### Volume per atom, bulk modulus and Young's modulus of crystals that contain germanium

Calculated values of volume per atom, bulk modulus and Young's modulus are reported here for 15 crystals that contain germanium. They were obtained with MACE at the MACE-MPA-0 level.

| crystal | volume per atom (Å³) | bulk modulus (GPa) | Young's modulus (GPa) |
|---|---|---|---|
| ZnCoRuGe (F-43m) | 12.974 | 190.20 | 177.66 |
| TiNbGe (P-62m) | 16.261 | 183.89 | 246.28 |
| Ni7Si2Ge2 (P3m1) | 12.137 | 163.47 | 133.19 |
| Mn6InGeC2 (P4/mmm) | 12.065 | 134.21 | 194.28 |
| CoPd3SiGe3 (Pm) | 15.161 | 130.19 | 132.70 |
| Pd2SiGe (Pmc2_1) | 15.522 | 123.43 | 131.64 |
| LaMoGe3 (P6_3/mmc) | 20.062 | 113.03 | 133.63 |
| Si2GeSnPbC3 (Pm) | 16.193 | 102.25 | 109.61 |
| Hf3TiGe4 (Cmmm) | 19.139 | 100.00 | 122.74 |
| HfNiSiGe (Pmn2_1) | 15.398 | 97.41 | 67.26 |
| GeSnPbC (P3m1) | 22.891 | 61.42 | 36.36 |
| Ge7SnPb4 (Cm) | 30.159 | 36.63 | 35.57 |
| SiGeS4 (P2_1) | 25.069 | 24.88 | 35.64 |
| CsRb5Au2Ge8 (Pmm2) | 34.566 | 17.71 | 22.77 |
| Zr2GeO6 (C2) | 21.460 | 17.58 | 22.20 |

As a rule, though not in every case, the bulk modulus is lower for crystals whose volume per atom is larger. A comparison of TiNbGe and CoPd3SiGe3 runs against this tendency. TiNbGe has the larger volume per atom of the two (16.261 Å³ against 15.161 Å³), while its bulk modulus (183.89 GPa) is higher than that of CoPd3SiGe3 (130.19 GPa).

LaMoGe3 and HfNiSiGe also run counter to the trend: although the volume per atom of LaMoGe3 is larger (20.062 Å³ compared with 15.398 Å³), its bulk modulus, at 113.03 GPa, is higher than that of HfNiSiGe, at 97.41 GPa. A similar volume per atom does not imply a similar bulk modulus: TiNbGe and Si2GeSnPbC3 have a volume per atom of 16.261 Å³ and 16.193 Å³ respectively, whereas their bulk moduli are 183.89 GPa and 102.25 GPa. It should be borne in mind that these calculations give no indication of whether every crystal listed can be synthesised. Some are known only as hypothetical structures.